The energy above the bulk and minimum direct gap of 17 sheets that contain hafnium were calculated with PBE+D3(BJ) by means of VASP 6.6.1. The values are reported in the table below.

| crystal | form | energy above the bulk (J/m²) | minimum direct gap (eV) |
|---|---|---|---|
| HfCdCl6 | 2 layers | 0.18 | 3.74 |
| Hf2BrN2Cl | 2 layers | 0.31 | 2.20 |
| HfPtS4 | 3 layers | 0.35 | 1.08 |
| ZrHfI2N2 | 2 layers | 0.36 | 1.90 |
| ZrHfTeO3 | 2 layers | 0.39 | 1.34 |
| ZrHfSeS5 | single layer | 0.39 | 0.92 |
| ZrHf2SeS5 | single layer | 0.40 | 1.00 |
| ZrHf3S8 | single layer | 0.40 | 1.14 |
| Zr2HfS6 | single layer | 0.40 | 1.24 |
| ZrHfSeS3 | single layer | 0.40 | 0.83 |
| HfPtSe4 | single layer | 0.42 | 0.74 |
| HfTiS6 | 2 layers | 0.45 | 0.33 |
| ZrHf2TiS8 | 2 layers | 0.45 | 0.57 |
| HfPt2S6 | single layer | 0.46 | 1.41 |
| HfTiS4 | 3 layers | 0.48 | 0.29 |
| HfPtSe2S2 | 2 layers | 0.51 | 0.55 |
| HfPtSe3S | 4 layers | 0.51 | 0.87 |

Crystals with a larger minimum direct gap tend to have a lower energy above the bulk. Comparison of HfPt2S6 with ZrHfSeS5 shows a departure from this pattern. The minimum direct gap of HfPt2S6 is larger (1.41 eV compared with 0.92 eV), whereas its energy above the bulk is higher (0.46 J/m² compared with 0.39 J/m²). Of the crystals listed, 12 contain sulfur. Their mean energy above the bulk is 0.43 J/m², against 0.33 J/m² for the others.